## Table of band gaps for crystals that contain zinc

For 8 crystals that contain zinc, we worked out the band gaps. The method was PBE, and the program was VASP 6.6.1. The table shows the values. The mean atomic mass is fixed by the formula. The calculations do not change it.

| crystal | structure | mean atomic mass (u) | band gap (eV) |
|---|---|---|---|
| ZnO | P4_2/mnm | 41 | 0.03 |
| Zn2SnO3 | Cmc2_1 | 50 | 1.68 |
| Zn2Be3Se5 | Imm2 | 55 | 2.37 |
| Zn4S | P4/mmm | 59 | 0.00 |
| ZnIn2S4 | P-3m1 | 60 | 0.39 |
| Zr3ZnN2 | P6/mmm | 61 | 0.00 |
| Zn4As3O | R-3m | 63 | 0.00 |
| Zn2Se | I4_1/amd | 70 | 0.00 |

There is a trend in the table. Crystals with a larger band gap tend to have a lower mean atomic mass. Zn2Be3Se5 does not fit the trend when compared with ZnO. It has the larger band gap of the two (2.37 eV and 0.03 eV). However, its mean atomic mass is higher (55 u and 41 u).